## The Debye temperature, elastic constant C44, minimum optical phonon frequency and Poisson's ratio of crystals of space group P-62m that contain phosphorus

Using SevenNet 0.13.0 and SevenNet-l3i5, we calculated the Debye temperature, elastic constant C44, minimum optical phonon frequency and Poisson's ratio for 6 crystals of space group P-62m that contain phosphorus, and the table shows the results.

```
crystal  elastic Debye temperature (K)  C44 (GPa)  min. optical phonon at Γ (cm⁻¹)  Poisson's ratio
ZrFeP                            427.6        106                              126           0.3643
ZrNiP                            358.9         75                              108           0.3776
Ti4P2C                           570.7        107                               99           0.2830
ZrCuP                            347.7         64                               99           0.3542
ZrCoP                            331.6         55                               83           0.3946
ZrZnP                            266.8         28                               62           0.4052
```

No crystal in the table exceeds the Debye temperature of Ti4P2C, at 570.7 K, and none falls below that of ZrZnP, at 266.8 K. The order by elastic constant C44 and the order by Debye temperature agree from top to bottom. A similar elastic constant C44 does not guarantee a similar Debye temperature. ZrFeP and Ti4P2C are close in elastic constant C44 (106 GPa and 107 GPa) yet differ clearly in Debye temperature (427.6 K and 570.7 K).